## Crystals that contain phosphorus: density, mean nearest-neighbour distance and formation energy

We calculated the density, mean nearest-neighbour distance and formation energy for 7 crystals that contain phosphorus using optB86b-vdW in VASP, and the results are gathered in the table. The mean atomic mass is not a calculated result. It follows directly from the chemical formula.

| crystal | structure | mean atomic mass (u) | density (g/cm³) | mean nearest-neighbour distance (Å) | formation energy (eV/atom) |
|---|---|---|---|---|---|
| ReMoP2I2 | Pmc2_1 | 99.7 | 7.5 | 2.501 | -0.0522 |
| GaIn2Sb2P | P3m1 | 95.6 | 5.3 | 2.629 | -0.0847 |
| In4PN3 | P-43m | 66.5 | 6.1 | 2.248 | 0.0530 |
| Ru8Ge2BP | I4mm | 83.0 | 10.0 | 2.293 | 0.0668 |
| RbWP2F | P4/mmm | 70.1 | 5.8 | 2.488 | -0.6068 |
| B2AsP | Cm | 31.9 | 4.1 | 1.993 | -0.2051 |
| B4AsP3 | Cm | 26.4 | 3.6 | 1.975 | -0.3144 |

By and large, the density and the formation energy rise together here: where the density is higher, the formation energy is usually higher too. The trend does not hold for RbWP2F compared with B2AsP. Although RbWP2F has the higher density, 5.8 g/cm³ against 4.1 g/cm³, its formation energy of -0.6068 eV/atom is lower than the -0.2051 eV/atom of B2AsP. Of all entries, Ru8Ge2BP has the highest formation energy (0.0668 eV/atom) and RbWP2F has the lowest formation energy (-0.6068 eV/atom).